Computed mean nearest-neighbour distance and minimum optical phonon frequency in crystals of three elements

This table summarizes calculated values of mean nearest-neighbour distance and minimum optical phonon frequency for 10 crystals of three elements. Each value comes from PBE+D3(BJ), as implemented in the unnamed code.

```
crystal           mean nearest-neighbour distance (Å)  min. optical phonon at Γ (cm⁻¹)
GePbF8 (C2/m)                                   1.901                             −278
Ga4TeSe3 (P3m1)                                 2.486                               19
Nb2SeS3 (P3m1)                                  2.488                               11
Al2SbAs (P3m1)                                  2.514                               52
Mo4Te3Se5 (Pm)                                  2.574                               29
ZrSeS (C2/m)                                    2.588                               66
In4Se3S3 (P2/m)                                 2.627                             −103
TaSnSe4 (P-3m1)                                 2.655                               26
Zn3In2Te6 (P3m1)                                2.694                               15
ZrHfI8 (P2)                                     2.772                               26
```

Among these crystals, ZrHfI8 has the largest mean nearest-neighbour distance, at 2.772 Å, while GePbF8 has the smallest, at 1.901 Å. Within this table, the mean nearest-neighbour distance and the minimum optical phonon frequency show no clear relation to each other.

The table reports imaginary phonon frequencies as negative numbers. Wherever such a value appears, the structure is not stable in the form that was computed.